The table below summarises the minimum optical phonon frequency, mean nearest-neighbour distance, lattice parameter c and maximum zone-centre phonon frequency without LO shift of 17 crystals of space group I-42m that contain sulfur. All values were obtained from PET-OMat-S calculations performed in UPET 0.3.1.

| crystal | min. optical phonon at Γ (cm⁻¹) | mean nearest-neighbour distance (Å) | c (Å) | max. phonon at Γ, no LO shift (cm⁻¹) |
|---|---|---|---|---|
| HfTi3S8 | −97.3 | 2.3780 | 12.80 | 401 |
| HfNb3S8 | −77.4 | 2.4741 | 12.60 | 383 |
| ZnAu2SnS4 | −30.6 | 2.4345 | 11.72 | 288 |
| NaAlHg2S4 | 15.6 | 2.4134 | 10.61 | 418 |
| AlAgHg2S4 | 29.4 | 2.3982 | 11.24 | 401 |
| MgCd2HgS4 | 42.9 | 2.5109 | 11.81 | 328 |
| LiAg2PS4 | 43.7 | 2.2514 | 10.88 | 479 |
| Li2Cu2SnS4 | 61.1 | 2.4240 | 10.45 | 413 |
| InCd2CuS4 | 61.1 | 2.4173 | 11.58 | 290 |
| TiCdCu2S4 | 61.4 | 2.3391 | 10.72 | 398 |
| Li2Cu2WS4 | 67.4 | 2.3479 | 10.20 | 470 |
| Cu2ZnSnS4 | 73.2 | 2.3377 | 10.93 | 326 |
| Li2Cu2MoS4 | 76.7 | 2.3423 | 10.30 | 480 |
| MgCu2SiS4 | 79.0 | 2.2365 | 10.32 | 486 |
| Mg2InCuS4 | 79.5 | 2.3933 | 11.21 | 342 |
| Mg2AlCuS4 | 90.8 | 2.3322 | 10.95 | 411 |
| Li3PS4 | 103.4 | 2.2107 | 10.26 | 518 |

On the whole, the data show an inverse tendency, with a lower minimum optical phonon frequency mostly found alongside a larger mean nearest-neighbour distance. Mg2InCuS4 and LiAg2PS4 run counter to this tendency. The mean nearest-neighbour distance of Mg2InCuS4 (2.3933 Å) exceeds that of LiAg2PS4 (2.2514 Å), whereas the minimum optical phonon frequency of Mg2InCuS4 (79.5 cm⁻¹) is higher than that of LiAg2PS4 (43.7 cm⁻¹). Another deviation concerns MgCd2HgS4 and HfTi3S8. Although the mean nearest-neighbour distance of MgCd2HgS4 is larger (2.5109 Å versus 2.3780 Å), its minimum optical phonon frequency is higher (42.9 cm⁻¹ versus −97.3 cm⁻¹).

Where a phonon frequency in the table is negative, it is to be read as imaginary. An imaginary frequency implies that this form of the structure is not stable. The synthesisability of all these crystals cannot be assessed from such calculations, and certain of them are known only as hypothetical structures.